For 14 crystals of space group R3m I calculated the maximum zone-centre phonon frequencies without LO shift with PET-OMAD-S, running the calculations in UPET 0.3.1. The table lists the results. Unlike the other columns, the mean atomic mass needs no calculation beyond the formula.

```
crystal,"max. phonon at Γ, no LO shift (cm⁻¹)",mean atomic mass (u)
ZrSi4GeN8,905.4,27.7
Al5As2PN2,692.6,34.4
HgPbTeSe,147.7,153.6
Sc4ZnAs4S,367.4,57.7
Ga6InSb7,214.6,99.0
GaInB2N4,1154.4,32.8
AlIn4As3N2,497.8,73.9
VWCN,753.3,65.2
Zn4SnTe4Se,187.6,97.0
BBiAsP,621.0,81.4
Ga3Sb4As2P5,349.0,71.5
TaNbVC2,680.7,69.8
TiTaVC2,670.1,60.8
GaAl3As4,371.5,56.3
```

I find the highest maximum zone-centre phonon frequency without LO shift for GaInB2N4 (1154.4 cm⁻¹) and the lowest maximum zone-centre phonon frequency without LO shift for HgPbTeSe (147.7 cm⁻¹). As a rule, the mean atomic mass is lower where the maximum zone-centre phonon frequency without LO shift is higher, though not in every case. TaNbVC2 has a higher maximum zone-centre phonon frequency without LO shift than GaAl3As4 (680.7 cm⁻¹ against 371.5 cm⁻¹), yet its mean atomic mass is higher (69.8 u against 56.3 u).